The change in volume per atom and distance to the site's neighbours given below were computed for 13 copper-doped crystals at the PET-OMat-S level, with UPET used for all runs.

```
crystal,crystal structure,defect,change in volume (%),mean distance to neighbours (Å)
HgS,wurtzite,"Cu-doped, cell of 36 atoms",-2.4,2.325
NaZnSb,P4/nmm,"Cu-doped, cell of 24 atoms",-2.0,2.761
CdS,wurtzite,"Cu-doped, cell of 36 atoms",-2.0,2.352
Ge3SnTe3Se,Pm,"Cu-doped, cell of 32 atoms",-1.1,2.997
InAg3,Cu3Au type,"Cu-doped, cell of 32 atoms",-0.9,2.943
Pt,fcc,"Cu-doped, cell of 27 atoms",-0.8,2.766
Ti2Zn,I4/mmm,"Cu-doped, cell of 27 atoms",-0.6,2.829
Ga5Pd,I4/mcm,"Cu-doped, cell of 24 atoms",-0.4,2.659
Zn5CdO6,P3m1,"Cu-doped, cell of 36 atoms",-0.2,2.004
CoF2,P4_2/mnm,"Cu-doped, −1.6% biaxial strain in the (001) plane, cell of 24 atoms",0.2,2.055
Ni7Pt,Fm-3m,"Cu-doped, cell of 32 atoms",0.2,2.552
MnAl,CsCl type,"Cu-doped, cell of 32 atoms",0.6,2.552
MgMnTeSe,Cm,"Cu-doped, cell of 32 atoms",0.7,2.636
```

The values of change in volume per atom show no clear dependence on distance to the site's neighbours here. In terms of distance to the site's neighbours, Cu-doped Ge3SnTe3Se comes out on top with 2.997 Å, and Cu-doped Zn5CdO6 at the bottom with 2.004 Å.